**Films with (110) faces: work function, mean nearest-neighbour distance and surface energy**

For 9 films with (110) faces we calculated the work function, mean nearest-neighbour distance and surface energy with LDA, using CP2K, and collected the results in the table below.

| crystal | crystal structure | film | work function (eV) | mean nearest-neighbour distance (Å) | surface energy (J/m²) |
|---|---|---|---|---|---|
| ZrAlMoN3(110) | I4mm | 4.3 Å | 3.456 | 2.0188 | 1.565 |
| Ti2AlMo(110) | Heusler | 11.1 Å | 4.674 | 2.6340 | 2.434 |
| MoSi2(110) | I4/mmm | 11.4 Å | 4.682 | 2.5260 | 2.590 |
| Cd2SeS(110) | P4/mmm | 13.8 Å | 5.223 | 2.6903 | 0.430 |
| MgNi(110) | CsCl type | 12.8 Å | 3.815 | 2.5295 | 1.299 |
| TiN(110) | rock salt | 8.9 Å | 3.402 | 2.0179 | 3.264 |
| Co(110) | fcc | 3.7 Å | 4.197 | 2.2836 | 3.150 |
| CoSi2(110) | fluorite | 5.6 Å | 5.102 | 2.2620 | 2.072 |
| YMg(110) | CsCl type | 16.1 Å | 3.929 | 3.2054 | 1.096 |

The largest mean nearest-neighbour distance here is that of YMg(110), 3.2054 Å, and the smallest is that of TiN(110), 2.0179 Å. The surface energy and the mean nearest-neighbour distance mostly move in opposite directions: a higher surface energy usually comes with a smaller mean nearest-neighbour distance. Compare MoSi2(110) with ZrAlMoN3(110). Although MoSi2(110) has the higher surface energy (2.590 J/m², against 1.565 J/m²), its mean nearest-neighbour distance of 2.5260 Å is larger than the 2.0188 Å of ZrAlMoN3(110).